**Calculated mean nearest-neighbour distance, formation energy, band gap and lattice parameter c for crystals of space group P2_1 that contain phosphorus**

Using GPAW with PBEsol, the mean nearest-neighbour distance, formation energy, band gap and lattice parameter c of 6 crystals of space group P2_1 that contain phosphorus were calculated, and they are listed in the following table.

| crystal | mean nearest-neighbour distance (Å) | formation energy (eV/atom) | band gap (eV) | c (Å) |
|---|---|---|---|---|
| Na3PSe2S2 | 2.406 | -0.8251 | 1.4 | 7.142 |
| SiGeP2O | 1.934 | -0.5847 | 0.9 | 6.016 |
| Pt2BiP3 | 2.360 | -0.4578 | 0.0 | 5.991 |
| Pt2Bi3P | 2.574 | -0.2536 | 0.0 | 6.507 |
| InCo2P | 2.233 | -0.2130 | 0.0 | 5.296 |
| W2Mo2BP | 2.264 | -0.1510 | 0.0 | 6.297 |

The lattice parameter c and the mean nearest-neighbour distance tend to rise together: a larger lattice parameter c usually goes with a larger mean nearest-neighbour distance. Na3PSe2S2 goes against this tendency: its lattice parameter c is larger than that of Pt2Bi3P (7.142 Å against 6.507 Å), yet its mean nearest-neighbour distance is smaller (2.406 Å against 2.574 Å). The lattice parameter c is almost equal for SiGeP2O and Pt2BiP3, at 6.016 Å and 5.991 Å, while the mean nearest-neighbour distance differs clearly, at 1.934 Å and 2.360 Å.

Band gaps calculated with PBEsol are usually smaller than measured ones.